The table below lists the maximum zone-centre phonon frequency without LO shift, volume per atom and elastic constant C44 of 9 crystals of space group P3m1 that contain nitrogen, calculated with PET-OMAD-S in UPET.

```
crystal     max. phonon at Γ, no LO shift (cm⁻¹)  volume per atom (Å³)  C44 (GPa)
HfTiWN3                                    581.0                10.229        182
Y3Sc2AlN6                                  635.8                12.216        124
Ta3VC2N2                                   674.9                10.419        155
Al4Ga2As5N                                 696.9                20.817         32
YSc2Al3N6                                  722.8                10.214        130
AlIn2N3                                    729.4                13.792         50
Y3Al2InN6                                  742.2                14.952         16
AlGa4InN6                                  751.5                11.885         74
ZrTi2W3N6                                  914.4                10.114        222
```

Sorting the table by volume per atom shows the elastic constant C44 mostly decreasing as the volume per atom increases. HfTiWN3 goes against the trend when set beside YSc2Al3N6. Its volume per atom is larger, 10.229 Å³ against 10.214 Å³, while its elastic constant C44 is higher, 182 GPa against 130 GPa. Averaged over the 6 crystals that contain aluminium, the elastic constant C44 is 71 GPa. For the remaining crystals the mean is 186 GPa.